# Crystals of four elements: elastic constant C44, elastic constant C11, elastic constant C12 and Young's modulus

I calculated the elastic constant C44, elastic constant C11, elastic constant C12 and Young's modulus of 16 crystals of four elements with PET-OMat-S in UPET, and the results are in the table below.

| crystal | C44 (GPa) | C11 (GPa) | C12 (GPa) | Young's modulus (GPa) |
|---|---|---|---|---|
| Ba2Pd4As3P (P4mm) | 21.7 | 123.53 | 24 | 67.5 |
| GaIn4Sb2As3 (R3m) | 21.0 | 78.40 | 29 | 59.2 |
| ZrHfTaN3 (P-3m1) | 169.2 | 410.95 | 176 | 301.3 |
| Al6Co2RhIr3 (P-3m1) | 75.1 | 340.06 | 142 | 228.7 |
| Ca3Au3Sb2P (P-6) | 24.9 | 76.74 | 48 | 51.3 |
| TiCo6Si3Ge3 (P6mm) | 96.4 | 314.71 | 95 | 275.1 |
| MnFe4Co2Pt (P4/mmm) | 113.5 | 234.95 | 173 | 191.0 |
| Ti2TaWN2 (P4mm) | 80.1 | 371.68 | 218 | 239.7 |
| TiNbAl3Ni3 (R3m) | 47.1 | 219.23 | 121 | 127.8 |
| YCd4BiO4 (P4/mmm) | 27.8 | 105.56 | 78 | 62.2 |
| Zn2AlAgTe4 (I-42m) | 24.7 | 58.16 | 34 | 48.1 |
| Sc3BePS4 (P-43m) | 4.0 | 83.27 | 73 | 13.3 |
| CeFeIrP2 (I-4m2) | 64.5 | 260.84 | 110 | 145.1 |
| TaAlCoIr (P4mm) | 107.1 | 337.23 | 132 | 245.7 |
| AlGa2BSb4 (R3m) | 27.9 | 92.98 | 32 | 76.1 |
| In2FeCu4W (R-3m) | 23.6 | 201.24 | 102 | 83.6 |

- On the whole, the elastic constant C44 tends to be higher where the Young's modulus is higher.
- This does not hold for Ba2Pd4As3P and Ca3Au3Sb2P. Although Ba2Pd4As3P has a higher Young's modulus, 67.5 GPa against 51.3 GPa, its elastic constant C44 of 21.7 GPa is lower than the 24.9 GPa of Ca3Au3Sb2P.
- Taking the 3 crystals that contain tantalum on their own, their elastic constant C44 averages 118.8 GPa, against 44.0 GPa for the rest.